Computed density and mean nearest-neighbour distance of crystals that contain tellurium

We calculated the density and mean nearest-neighbour distance of 11 crystals that contain tellurium with PET-OMAD-S+D3(BJ) in UPET. The table gives the values. No calculation was needed for the mean atomic mass, which followed from the formula.

\begin{tabular}{lrrrr}
\hline
crystal & structure & mean atomic mass (u) & density (g/cm³) & mean nearest-neighbour distance (Å) \\
\hline
Hg3Te2Se & I-4m2 & 156.0 & 8.2 & 2.715 \\
Hg4Te2SeS & Pm & 146.1 & 8.4 & 2.585 \\
BiSbTe3 & C2/m & 142.7 & 7.7 & 3.011 \\
BiAsTe2Se & R3m & 123.6 & 7.7 & 2.884 \\
BiSbTe2S & R3m & 123.6 & 7.4 & 2.924 \\
Cd4Te3S & P-43m & 108.1 & 5.9 & 2.623 \\
WMoTeSe3 & Pmn2\_1 & 107.4 & 9.0 & 2.537 \\
MoTeS & R3m & 85.2 & 7.4 & 2.493 \\
Mo2TeS3 & P3m1 & 69.3 & 6.5 & 2.438 \\
BeTe & zinc blende & 68.3 & 5.3 & 2.401 \\
Mg2TeS & P-4m2 & 52.1 & 3.3 & 2.526 \\
\hline
\end{tabular}

On the whole, the mean atomic mass was higher where the mean nearest-neighbour distance was larger, although the tendency was not strict. Against this tendency, BiAsTe2Se had a larger mean nearest-neighbour distance than Hg4Te2SeS (2.884 Å against 2.585 Å) but a mean atomic mass that was lower (123.6 u against 146.1 u). WMoTeSe3 and Mg2TeS had nearly the same mean nearest-neighbour distance (2.537 Å and 2.526 Å) but a clearly different mean atomic mass: 107.4 u against 52.1 u. The mean nearest-neighbour distance ranged from 2.401 Å for BeTe to 3.011 Å for BiSbTe3, so these two crystals had the smallest and the largest mean nearest-neighbour distance in the set.